The table lists the shear modulus and mean nearest-neighbour distance of 15 crystals of two elements. All values come from calculations with PBE+D3(BJ) in the unnamed plane-wave code.

| crystal | structure | shear modulus (GPa) | mean nearest-neighbour distance (Å) |
|---|---|---|---|
| ZnO | zinc blende | 38.4 | 1.98 |
| AuO2 | Cmcm | 22.7 | 1.98 |
| HfTe5 | Cmcm | 12.3 | 2.89 |
| InS | R3m | 16.8 | 2.53 |
| SnO | P4/nmm | 25.8 | 2.24 |
| InSe | NiAs type | 26.7 | 2.93 |
| AgRu3 | Cu3Au type | 119.4 | 2.72 |
| As2S3 | C2/m | 24.9 | 2.38 |
| ZnO | P4_2/mnm | 32.4 | 1.95 |
| In2O3 | Fdd2 | 55.9 | 2.13 |
| PdRu3 | Cu3Au type | 173.8 | 2.69 |
| Sb2O3 | Fdd2 | 4.5 | 1.98 |
| HfCl4 | P2/c | 6.2 | 2.38 |
| NbSe2 | CdI2 type | 37.5 | 2.60 |
| HfSe2 | CdI2 type | 26.8 | 2.67 |

The shear modulus ranges from 4.5 GPa for Sb2O3 to 173.8 GPa for PdRu3. No clear pattern connects the shear moduli in this table with the mean nearest-neighbour distances.